This table holds calculated maximum atomic spin moment, Young's modulus and Debye temperature for 7 crystals of three elements. The calculations used r2SCAN and were run in the unnamed plane-wave code.

| crystal | structure | max. spin moment of an atom (μB) | Young's modulus (GPa) | elastic Debye temperature (K) |
|---|---|---|---|---|
| GdGa3O6 | C2/m | 6.9 | 163 | 457.3 |
| Mn4Co3Pt | P4/mmm | 3.6 | 263 | 462.0 |
| FeRu2Sn | Heusler | 3.4 | 262 | 418.6 |
| FeCu3S4 | P-43m | 2.9 | 59 | 295.2 |
| Co2Ni4Pt3 | C2/m | 2.1 | 257 | 380.6 |
| NbCo4Mo | C2/m | 1.5 | 197 | 404.3 |
| CoPtH6 | R-3 | 0.9 | 87 | 369.1 |

In this set, GdGa3O6 has the largest maximum atomic spin moment and CoPtH6 the smallest maximum atomic spin moment, with values of 6.9 μB and 0.9 μB. Where the maximum atomic spin moment is larger, the Debye temperature is mostly higher too. An exception to this is FeCu3S4. Its maximum atomic spin moment (2.9 μB) is larger than that of NbCo4Mo (1.5 μB), yet its Debye temperature (295.2 K) is lower than the 404.3 K of NbCo4Mo. Averaged over the 4 crystals that contain cobalt, the maximum atomic spin moment is 2.0 μB. For the rest it is 4.4 μB.